### Computed distance to the site's neighbours and maximum gap near the Fermi level of point defects in crystals that contain indium

For 8 point defects in crystals that contain indium, the table gives the distance to the site's neighbours and maximum gap near the Fermi level. The values come from calculations with r2SCAN, carried out in VASP.

```
crystal      crystal structure                      defect  mean distance to neighbours (Å)  max. gap near the Fermi level (eV)
Ga3InAs4                  Amm2  Al-doped, cell of 32 atoms                           2.4679                                0.47
InGaZnO4                   R3m  Rh-doped, cell of 28 atoms                           2.0841                                1.23
Al2In4Sb3P3                 Cm                    16.7% Ge                           2.6834                                0.43
In2AsP                     R3m  Ge-doped, cell of 28 atoms                           2.4876                                0.36
AlIn2Sb3                 I-4m2                      10% Ge                           2.7385                                0.32
Y3Sc2InN6                 P2/m  Sr-doped, cell of 24 atoms                           2.5428                                1.19
AlIn2SbAs2                Imm2                      10% Te                           2.8572                                0.33
InAs               zinc blende                    12.5% Re                           2.4275                                0.39
```

As a rule, a larger maximum gap near the Fermi level goes with a smaller distance to the site's neighbours, though the rule need not hold for every pair. One exception is Sr-doped Y3Sc2InN6. Its maximum gap near the Fermi level of 1.19 eV exceeds the 0.39 eV of InAs with 12.5% Re, but its distance to the site's neighbours (2.5428 Å) is larger than that of InAs with 12.5% Re (2.4275 Å). The 4 crystals that contain arsenic have a mean maximum gap near the Fermi level of 0.39 eV. The others average 0.79 eV.